# Calculated ionisation energy, band gap and electron affinity for films with (11-20) faces that contain phosphorus

Calculations with PBE in GPAW 26.7.0 gave the ionisation energy, band gap and electron affinity for 11 films with (11-20) faces that contain phosphorus, which are tabulated below.

| crystal | crystal structure | film | ionisation energy (eV) | band gap (eV) | electron affinity (eV) |
|---|---|---|---|---|---|
| CaCuP(11-20) | P6_3/mmc | 6.1 Å | 4.1 | 0.5 | 3.653 |
| Al3As2P(11-20) | P3m1 | 8.0 Å | 5.5 | 1.2 | 4.249 |
| K4ZnP2(11-20) | R-3m | 14.2 Å | 2.8 | 0.5 | 2.310 |
| GaInP2(11-20) | R3m | 4.1 Å | 5.5 | 2.0 | 3.485 |
| Al2InP3(11-20) | P3m1 | 4.0 Å | 5.9 | 2.2 | 3.695 |
| AlGa2SbP2(11-20) | P3m1 | 4.1 Å | 5.3 | 1.8 | 3.438 |
| Al2InP2N(11-20) | P3m1 | 5.6 Å | 5.1 | 0.7 | 4.462 |
| AlGaInP3(11-20) | P3m1 | 6.0 Å | 5.4 | 0.7 | 4.747 |
| In3Sb2P(11-20) | P3m1 | 4.5 Å | 5.0 | 1.3 | 3.710 |
| In6BiSb3P2(11-20) | – | 7 Å, P at the surface | 4.8 | 0.4 | 4.388 |
| SrIn2P2(11-20) | P6_3/mmc | 4.1 Å | 3.7 | 0.7 | 2.980 |

A larger band gap was, as a rule, accompanied by a higher ionisation energy. One deviation concerned In3Sb2P(11-20) and AlGaInP3(11-20). Although In3Sb2P(11-20) had the larger band gap, with 1.3 eV against 0.7 eV, its ionisation energy (5.0 eV) was lower than that of AlGaInP3(11-20) (5.4 eV).